Crystals of space group P-4m2: calculated formation energy, minimum direct gap, density and volume per atom

We calculated the formation energy, minimum direct gap, density and volume per atom of 6 crystals of space group P-4m2 with RPBE, using VASP 6.6.1, and collect the results in the table below.

<table>
<tr><th>crystal</th><th>formation energy (eV/atom)</th><th>minimum direct gap (eV)</th><th>density (g/cm³)</th><th>volume per atom (Å³)</th></tr>
<tr><td>AlBN2</td><td>−0.8082</td><td>3.1</td><td>3.280</td><td>8.328</td></tr>
<tr><td>ScTaO4</td><td>−2.8467</td><td>2.9</td><td>7.195</td><td>11.152</td></tr>
<tr><td>LuTaO4</td><td>−2.9091</td><td>2.8</td><td>10.018</td><td>11.600</td></tr>
<tr><td>YTaO4</td><td>−2.8530</td><td>2.8</td><td>7.696</td><td>12.006</td></tr>
<tr><td>LaTaO4</td><td>−2.7271</td><td>2.8</td><td>8.080</td><td>13.148</td></tr>
<tr><td>Al2GaInSb4</td><td>−0.1714</td><td>0.2</td><td>4.623</td><td>32.572</td></tr>
</table>

The volume per atom and the minimum direct gap are inversely correlated: where the volume per atom is larger, the minimum direct gap is usually smaller. Each step down the group in the series ScTaO4 11.152 Å³, YTaO4 12.006 Å³, LaTaO4 13.148 Å³ is accompanied by an increase in the volume per atom.